Calculations with HSE06+D3 in VASP 6.6.1 give the density and effective electron mass listed below for 10 crystals that contain oxygen. Unlike the other columns, the mean atomic mass is not calculated but taken from the formula.

| crystal | density (g/cm³) | electron mass (mₑ) | mean atomic mass (u) |
|---|---|---|---|
| BaPb3O4 (Pm) | 8.7 | 0.44 | 103 |
| CO2 (Cmce) | 1.6 | 0.71 | 15 |
| SeCO (R3m) | 2.3 | 1.39 | 36 |
| H2C10SO2F4 (P-1) | 1.9 | 1.02 | 14 |
| SnO (Cmce) | 6.2 | 0.31 | 67 |
| AsOF (Cc) | 3.5 | 0.84 | 37 |
| NiO2 (CdI2 type) | 5.0 | 0.85 | 30 |
| RuO4 (C2/c) | 3.3 | 2.35 | 33 |
| TeH2C10O2F4 (P-1) | 2.4 | 1.12 | 19 |
| TiN2O6F2 (P-3m1) | 2.9 | 0.97 | 19 |

Crystals with a higher density tend to have a higher mean atomic mass as well. The tendency does not hold for every pair. For NiO2, the density is higher than for SeCO (5.0 g/cm³ and 2.3 g/cm³), but the mean atomic mass is lower (30 u and 36 u). SeCO is less dense than NiO2 despite its heavier atoms. Since density is the mean atomic mass over the volume per atom, this follows from the larger volume per atom of SeCO, 25.6 Å³ against 10.1 Å³.